The following 7 crystals of space group Fm-3m are listed with their density of states near the Fermi level, volume per atom, Fermi velocity and density, as calculated in VASP 6.6.1 with revTPSS.

| crystal | DOS within 0.2 eV of the Fermi level (states/eV per atom) | volume per atom (Å³) | mean Fermi velocity (×10⁵ m/s) | density (g/cm³) |
|---|---|---|---|---|
| Ca3In | 0.70 | 32.089 | 4.1 | 3.0 |
| Ca3Al | 0.72 | 30.903 | 4.0 | 2.0 |
| Ca3Ga | 0.71 | 30.038 | 3.9 | 2.6 |
| Li3Pb | 0.32 | 18.633 | 8.4 | 5.1 |
| Li3Ag | 0.38 | 16.526 | 7.4 | 3.2 |
| Li3Au | 0.33 | 15.289 | 7.3 | 5.9 |
| TiCu3 | 0.73 | 12.451 | 3.3 | 8.0 |

Volume per atom ranges from 12.451 Å³ for TiCu3 to 32.089 Å³ for Ca3In. In most cases, the higher the density, the smaller the volume per atom.

One exception: Ca3In, with density 3.0 g/cm³, has a volume per atom of 32.089 Å³, while Ca3Al, with density 2.0 g/cm³, has 30.903 Å³. So Ca3In has the higher density but its volume per atom is larger. Ca3In takes up more volume per atom than Ca3Al yet has the higher density. With density equal to mean atomic mass over volume per atom, the explanation is the heavier atoms of Ca3In, 58.76 u on average against 36.80 u.